## Calculated density, volume per atom and maximum zone-centre phonon frequency without LO shift of crystals that contain tellurium

The density, volume per atom and maximum zone-centre phonon frequency without LO shift of 14 crystals that contain tellurium appear in the table that follows. They come from calculations with LDA, carried out in SIESTA.

```
crystal,structure,density (g/cm³),volume per atom (Å³),"max. phonon at Γ, no LO shift (cm⁻¹)"
HgTe,wurtzite,7.910,34.4,146.25
ZnCdHgTe3,P3m1,6.857,30.7,204.16
BiAsTe2Se,R3m,7.203,28.5,193.00
Al2TeSe,R3m,4.046,26.7,456.36
Bi2Te3,R-3m,8.016,33.2,144.94
Mg4Te2SeS,P-42m,3.424,28.1,324.16
ZnTe,P6_422,6.418,25.0,216.94
PtTe2,CdI2 type,10.336,24.1,172.50
SiPbTeC,R3m,6.014,25.9,919.36
GeTeSe,P3m1,6.391,24.2,225.40
Cd3Te2Se,Imm2,5.964,31.2,195.58
InCdBiTe,R3m,6.724,34.8,164.39
Zr3Te2S,R32,7.331,21.2,264.52
Zn2TeSe,R3m,5.607,25.0,231.06
```

- Crystals with a higher density tend, on the whole, to have a lower maximum zone-centre phonon frequency without LO shift.
- Compare Zr3Te2S with Cd3Te2Se. The density of Zr3Te2S is higher (7.331 g/cm³ against 5.964 g/cm³), while its maximum zone-centre phonon frequency without LO shift is higher (264.52 cm⁻¹ against 195.58 cm⁻¹).
- The density is highest for PtTe2 (10.336 g/cm³) and lowest for Mg4Te2SeS (3.424 g/cm³).
- The 6 crystals that contain selenium have a mean density of 5.439 g/cm³, while the others average 7.451 g/cm³.
- The density hardly distinguishes SiPbTeC (6.014 g/cm³) from Cd3Te2Se (5.964 g/cm³), yet their maximum zone-centre phonon frequencies without LO shift differ markedly, at 919.36 cm⁻¹ and 195.58 cm⁻¹.